Computed formation energy, shear modulus and elastic constant C44 of crystals of space group P4/mmm

Using UPET with PET-OMat-S, we calculated the formation energy, shear modulus and elastic constant C44 of 12 crystals of space group P4/mmm. Here are the numbers.

\begin{tabular}{lrrr}
\hline
crystal & formation energy (eV/atom) & shear modulus (GPa) & C44 (GPa) \\
\hline
BaSrPCl & -1.653 & 21 & 14 \\
YAl7N8 & -1.152 & 163 & 213 \\
KGdIr2S6 & -0.635 & 29 & 22 \\
TiNbAl2Ni4 & -0.532 & 53 & 82 \\
Al9Ni2Pt & -0.308 & 33 & 22 \\
GaCuS2 & -0.283 & 41 & 43 \\
TaCo6Mo & -0.129 & 120 & 162 \\
Mn6AlNiC2 & -0.120 & 80 & 64 \\
Al2CuAg & -0.056 & 20 & 12 \\
Ti3NbCu2 & -0.026 & 23 & 48 \\
MnFe5CoNi & 0.046 & 73 & 111 \\
Co2RhRu & 0.143 & 121 & 176 \\
\hline
\end{tabular}

- The shear modulus and the elastic constant C44 mostly move together here. A crystal with a higher shear modulus usually also has a higher elastic constant C44.
- The trend does not hold for Al9Ni2Pt and Ti3NbCu2. The shear modulus is 33 GPa for Al9Ni2Pt and 23 GPa for Ti3NbCu2, while the elastic constant C44 is 22 GPa for Al9Ni2Pt, which is lower than the 48 GPa of Ti3NbCu2.
- Among the 3 crystals that contain cobalt, the mean shear modulus comes to 105 GPa. The other crystals reach a mean of 51 GPa.
- The shear modulus is highest for YAl7N8 (163 GPa) and lowest for Al2CuAg (20 GPa).

Whether all of these crystals can be made is not something these calculations show, and a few exist only on paper.